**A table of calculated distance to the site's neighbours and change in volume per atom for point defects in crystals that contain silicon**

Calculations with PBEsol in VASP 6.6.1 gave the distance to the site's neighbours and change in volume per atom for 6 point defects in crystals that contain silicon, which are tabulated below.

| crystal | crystal structure | defect | mean distance to neighbours (Å) | change in volume (%) |
|---|---|---|---|---|
| Si3Pb | R3m | P-doped, cell of 28 atoms | 2.534 | −0.27 |
| Si | R-3 | 12.5% C, −1% biaxial strain in the (0001) plane | 1.960 | −12.51 |
| SrSi2 | P4_132 | Ni-doped, cell of 24 atoms | 2.239 | −1.50 |
| Si3Sn | R3m | B-doped, cell of 28 atoms | 2.160 | −3.55 |
| LaCuSi | P6_3/mmc | Zn-doped, cell of 24 atoms | 2.522 | 0.58 |
| HfPdSi | Pnma | 25% Sc | 3.025 | 0.43 |

Among these crystals, the distance to the site's neighbours was largest for HfPdSi with 25% Sc, with 3.025 Å, and smallest for Si with 12.5% C, with 1.960 Å. Crystals with a larger distance to the site's neighbours mostly showed a larger change in volume per atom as well. Against this tendency, the distance to the site's neighbours of P-doped Si3Pb (2.534 Å) exceeded that of Zn-doped LaCuSi (2.522 Å), while the change in volume per atom of P-doped Si3Pb, at −0.27 %, was smaller than that of Zn-doped LaCuSi, at 0.58 %.